# Crystals of space group R3m that contain selenium: mean nearest-neighbour distance and band gap

The table below lists mean nearest-neighbour distance and band gap for 9 crystals of space group R3m that contain selenium, all calculated at the AM05 level with VASP 6.6.1.

```
crystal	mean nearest-neighbour distance (Å)	band gap (eV)
GeSe	2.6545	0.3
Hg4Te3Se	2.7705	0.0
InTlSeS	2.8194	0.2
Pb7Se3S4	2.9846	0.3
GaTlSeS	2.6858	0.0
ZnCdSe2	2.5149	0.7
VCu3SeS3	2.2405	1.0
VCu3Se3S	2.2740	0.8
InAgSeS	2.7101	0.0
```

In general, the mean nearest-neighbour distance is smaller where the band gap is larger, with some exceptions. The trend does not hold for Pb7Se3S4 and GaTlSeS. Although Pb7Se3S4 has the larger band gap (0.3 eV against 0.0 eV), its mean nearest-neighbour distance is larger: 2.9846 Å against 2.6858 Å. The largest mean nearest-neighbour distance in the table belongs to Pb7Se3S4, at 2.9846 Å, and the smallest to VCu3SeS3, at 2.2405 Å.